The maximum atomic spin moment, degree of spin polarisation near the Fermi level and density of states near the Fermi level of 13 crystals of two elements were calculated with SCAN in VASP, and the results are collected in the following table. The crystal structures used here had previously been relaxed with PBE.

| crystal | max. spin moment of an atom (μB) | degree of spin polarisation (%) | DOS within 0.2 eV of the Fermi level (states/eV per atom) |
|---|---|---|---|
| MnB2 (P6/mmm) | 2.17 | 5.7 | 0.377 |
| MnSi (P6_3/mmc) | 3.19 | 9.4 | 0.347 |
| V3Ga (P6_3/mmc) | 0.56 | 12.0 | 0.892 |
| MnSi (P2_13) | 2.25 | 33.2 | 0.299 |
| MnS (rock salt) | 4.43 | 35.4 | 0.252 |
| CrSi (P6_3/mmc) | 2.35 | 54.2 | 0.311 |
| In2Fe3 (R-3m) | 2.59 | 56.6 | 0.820 |
| CrAs (Pnma) | 3.18 | 59.2 | 0.503 |
| NiCu (R-3m) | 0.70 | 60.5 | 0.788 |
| Ni3Pt (Cmmm) | 0.95 | 62.6 | 0.870 |
| NiPd (R-3m) | 0.97 | 79.0 | 1.294 |
| VO2 (rutile) | 1.14 | 100.0 | 0.461 |
| VO2 (P4_2/mnm) | 1.12 | 100.0 | 0.456 |

Density of states near the Fermi level and maximum atomic spin moment are negatively correlated in this set: crystals whose density of states near the Fermi level is higher mostly have a smaller maximum atomic spin moment. In2Fe3 and VO2 (P4_2/mnm) run counter to this tendency. With 0.820 states/eV per atom, In2Fe3 has a higher density of states near the Fermi level than VO2 (P4_2/mnm) with 0.456 states/eV per atom, but a larger maximum atomic spin moment: 2.59 μB compared with 1.12 μB. The tendency is also not followed by CrAs relative to MnB2. The density of states near the Fermi level is higher for CrAs (0.503 states/eV per atom) than for MnB2 (0.377 states/eV per atom), whereas the maximum atomic spin moment is larger for CrAs (3.18 μB) than for MnB2 (2.17 μB). The mean maximum atomic spin moment is 3.01 μB for the 4 crystals that contain manganese and 1.51 μB for all other crystals in the table.